# Band gaps for a set of crystals of three elements

For 9 crystals of three elements we tabulate the band gaps. These are computed results, obtained with PW91 using ABINIT 10.8.3. The crystal structures had been relaxed beforehand with a different method, PBE+D3(BJ). Unlike the other columns, the mean atomic mass is fixed by the formula and was not computed.

```
crystal   structure  mean atomic mass (u)  band gap (eV)
ZrHfI8           P2                   128          1.761
Sb2Te2Se       R-3m                   116          0.000
In2PBr       Pmn2_1                    85          0.242
MoSeS          P3m1                    69          0.503
MoSeS         P-3m1                    69          0.657
WMo2S6           Cm                    63          0.793
SiPI           Ima2                    62          0.189
CuSnO2         P4mm                    54          0.000
SiPBr          Ima2                    46          0.941
```

Sorting the crystals by mean atomic mass does not bring any clear order to the band gap.

Keep in mind that PW91 usually underestimates band gaps compared with measurement.